This table collects PBEsol results for the volume per atom and formation energy of 9 crystals of space group Cmmm. I performed the calculations with GPAW 26.7.0. Note on the mass column: these values follow from the formulas and were not computed.

| crystal | volume per atom (Å³) | mean atomic mass (u) | formation energy (eV/atom) |
|---|---|---|---|
| Sr4BiSb | 37.072 | 113.54 | −0.84 |
| W2Te3O3 | 23.008 | 99.81 | −0.84 |
| AlRe2B2 | 10.542 | 84.20 | −0.24 |
| ZrSnSe2S2 | 24.590 | 72.00 | −0.79 |
| TaAlSe2O2 | 15.378 | 66.31 | −1.49 |
| HfNbO4 | 12.125 | 55.90 | −2.99 |
| Ba2SrZr3O9 | 14.409 | 52.00 | −3.37 |
| YMg2B6 | 10.331 | 22.49 | −0.30 |
| TiSi3O8 | 8.558 | 21.68 | −2.76 |

The volume per atom ranges from 8.558 Å³ for TiSi3O8 to 37.072 Å³ for Sr4BiSb. As a rule, though not without exceptions, the crystals with a higher mean atomic mass are also those whose volume per atom is larger. Compare AlRe2B2 and TaAlSe2O2. The mean atomic mass of AlRe2B2 is higher (84.20 u against 66.31 u), but its volume per atom is smaller (10.542 Å³ against 15.378 Å³), contrary to the tendency.